Calculations with PBE in GPAW 26.7.0 supply the net spin moment per atom, density and mean nearest-neighbour distance of 6 crystals of space group Pmm2 that contain copper, and these values make up the table below. The column of mean atomic masses is derived from the formulas and not from the calculations.

| crystal | mean atomic mass (u) | net moment per atom (μB) | density (g/cm³) | mean nearest-neighbour distance (Å) |
|---|---|---|---|---|
| NiCu2Pt | 95.22 | 0.07 | 12.38 | 2.5622 |
| FeCoCuAu | 93.82 | 1.16 | 11.59 | 2.5255 |
| CoNiCuPd | 71.90 | 0.65 | 9.62 | 2.5155 |
| Co2NiCu | 60.03 | 0.98 | 8.89 | 2.4888 |
| CoNiCu2 | 61.18 | 0.49 | 8.88 | 2.4888 |
| Fe3Cu5 | 60.66 | 0.99 | 8.38 | 2.5361 |

The highest density in the table belongs to NiCu2Pt (12.38 g/cm³), the lowest to Fe3Cu5 (8.38 g/cm³). In most cases, the crystals whose mean atomic mass is higher are also those whose density is higher.

One exception is CoNiCu2. Its mean atomic mass of 61.18 u exceeds the 60.03 u of Co2NiCu, while its density, at 8.88 g/cm³, is lower than that of Co2NiCu, at 8.89 g/cm³. We recall that density equals the mean atomic mass over the volume per atom. If the mass is given in u and the volume in Å³, the factor 1.6605 converts the result to g/cm³.